The 6 silver-doped crystals in the table below were treated with HSE06@PBE in GPAW, and their calculated gap between filled and empty levels and maximum atomic spin moment are listed. Structural relaxation had been performed separately, using PBEsol, before the properties were calculated.

```json
[
  {"crystal": "SrCdF4", "crystal structure": "R-3m", "defect": "Ag-doped, cell of 24 atoms", "gap between filled and empty levels (eV)": 2.6, "max. spin moment of an atom (μB)": 0.6},
  {"crystal": "Si3GeO8", "crystal structure": "Cmmm", "defect": "Ag-doped, cell of 48 atoms", "gap between filled and empty levels (eV)": 1.7, "max. spin moment of an atom (μB)": 0.4},
  {"crystal": "GeO2", "crystal structure": "I4_1/amd", "defect": "Ag-doped, cell of 30 atoms", "gap between filled and empty levels (eV)": 1.6, "max. spin moment of an atom (μB)": 0.3},
  {"crystal": "SiGeO4", "crystal structure": "P2_1/c", "defect": "Ag-doped, cell of 36 atoms", "gap between filled and empty levels (eV)": 1.6, "max. spin moment of an atom (μB)": 0.4},
  {"crystal": "MgZnO2", "crystal structure": "C2/m", "defect": "Ag-doped, cell of 36 atoms", "gap between filled and empty levels (eV)": 1.2, "max. spin moment of an atom (μB)": 0.4},
  {"crystal": "Cs2HgS2", "crystal structure": "Pbam", "defect": "Ag-doped, cell of 30 atoms", "gap between filled and empty levels (eV)": 0.8, "max. spin moment of an atom (μB)": 0.2}
]
```

In general, the maximum atomic spin moment tends to be larger where the gap between filled and empty levels is larger. This tendency is not without exceptions. Ag-doped GeO2 has a larger gap between filled and empty levels than Ag-doped MgZnO2 (1.6 eV against 1.2 eV), yet its maximum atomic spin moment is smaller (0.3 μB against 0.4 μB). Ag-doped SrCdF4 shows the largest gap between filled and empty levels (2.6 eV) and Ag-doped Cs2HgS2 the smallest (0.8 eV).